## Isotopically pure lattice thermal conductivity at 300 K and lattice parameter c of crystals of space group Pmc2_1: calculated values

For 8 crystals of space group Pmc2_1 I computed the isotopically pure lattice thermal conductivity at 300 K and lattice parameter c with r2SCAN in the unnamed code. The table gives the results.

```
crystal  lattice thermal conductivity at 300 K, single isotopes (W/(m K))  c (Å)
MgCdTe2                                                              5.08   7.53
ZnCdTe2                                                              5.67   7.35
MgZnTe2                                                             10.43   7.29
ZnBeTe2                                                             17.52   6.84
GaInAsP                                                             25.89   6.70
ZnBeSe2                                                             19.97   6.29
ZnBeS2                                                              24.13   5.96
GaAlN2                                                             145.43   5.09
```

The isotopically pure lattice thermal conductivity at 300 K and the lattice parameter c tend to run against each other: a higher isotopically pure lattice thermal conductivity at 300 K mostly comes with a smaller lattice parameter c. GaInAsP and ZnBeSe2 go against this. GaInAsP has the higher isotopically pure lattice thermal conductivity at 300 K of the two (25.89 W/(m K) against 19.97 W/(m K)), but its lattice parameter c of 6.70 Å is larger than the 6.29 Å of ZnBeSe2. In the series ZnBeS2 24.13 W/(m K), ZnBeSe2 19.97 W/(m K), ZnBeTe2 17.52 W/(m K), where one element moves down a group, the isotopically pure lattice thermal conductivity at 300 K falls at each step.